Films with (010) faces that contain silicon: work function and density of states near the Fermi level

Below are work function and density of states near the Fermi level of 9 films with (010) faces that contain silicon, all computed with LDA in SIESTA 5.4.2. Structures were relaxed beforehand with PBE.

```
crystal	crystal structure	film	work function (eV)	DOS within 0.2 eV of the Fermi level (states/eV per atom)
PdPtSi2(010)	Pmc2_1	18.2 Å	4.894	0.4
TiPtSi2(010)	Pmc2_1	9.4 Å	4.795	0.6
Pd2SiGe(010)	Pmc2_1	18.8 Å	4.577	0.4
TiPdSi2(010)	P2_1/m	5.3 Å	4.447	0.7
CoCuSi2(010)	Pmc2_1	5.8 Å	4.131	0.6
TiSi(010)	Pnma	7.3 Å	3.974	0.7
ZrSi(010)	Pnma	3.8 Å	3.830	0.7
TiWSi2(010)	P-6m2	8.9 Å	3.810	0.8
YVSi2(010)	Pmc2_1	5.4 Å	3.159	1.3
```

As work function rises, density of states near the Fermi level mostly falls. Compare TiPtSi2(010) with Pd2SiGe(010). With 4.795 eV, TiPtSi2(010) has the larger work function (against 4.577 eV), yet its density of states near the Fermi level of 0.6 states/eV per atom is higher than the 0.4 states/eV per atom of Pd2SiGe(010). Mean work function: 4.639 eV for the 3 crystals that contain palladium, 3.950 eV for the rest.